# Crystals that contain zirconium: mean nearest-neighbour distance and density

For this report, the mean nearest-neighbour distance and density of 10 crystals that contain zirconium were calculated with PBEsol using VASP, and the results are collected in the following table. It should be said that the mean atomic mass does not come from the calculations but simply from the formula of each crystal.

```
crystal,structure,mean nearest-neighbour distance (Å),mean atomic mass (u),density (g/cm³)
ZrHfV4N6,C2/m,2.0330,46,7.995
Ba2ZrTiO6,Fm-3m,2.1699,51,6.264
ZrSiCN,P4/mmm,2.1605,36,5.482
Zr5Si3,P6_3/mcm,2.7286,68,5.969
Zr2TiNbSi2C2,Pmm2,2.2855,50,5.587
ZrHfTi4V2Si8,Cmmm,2.5688,49,5.624
Zr3Hf3AlSn,R3,2.8051,119,9.536
ZrO,rock salt,2.2706,54,7.604
ZrTi6TaSi8,Pmm2,2.6138,49,5.524
ZrSiO4,P-3m1,1.7477,31,2.251
```

At 2.8051 Å, the mean nearest-neighbour distance of Zr3Hf3AlSn is the largest in the table, whereas ZrSiO4 has the smallest mean nearest-neighbour distance, with 1.7477 Å. In most cases, the crystals with a larger mean nearest-neighbour distance are also the ones whose mean atomic mass is higher, so the two properties tend to rise together. An example that breaks the trend is ZrTi6TaSi8, whose mean nearest-neighbour distance of 2.6138 Å is larger than the 2.2706 Å of ZrO, but whose mean atomic mass of 49 u is lower than the 54 u of ZrO. This is not the only exception, as the values for ZrHfTi4V2Si8 and Ba2ZrTiO6 show too: at 2.5688 Å, the mean nearest-neighbour distance of ZrHfTi4V2Si8 is larger than the 2.1699 Å of Ba2ZrTiO6, but the mean atomic mass of ZrHfTi4V2Si8, 49 u, is lower than the 51 u of Ba2ZrTiO6.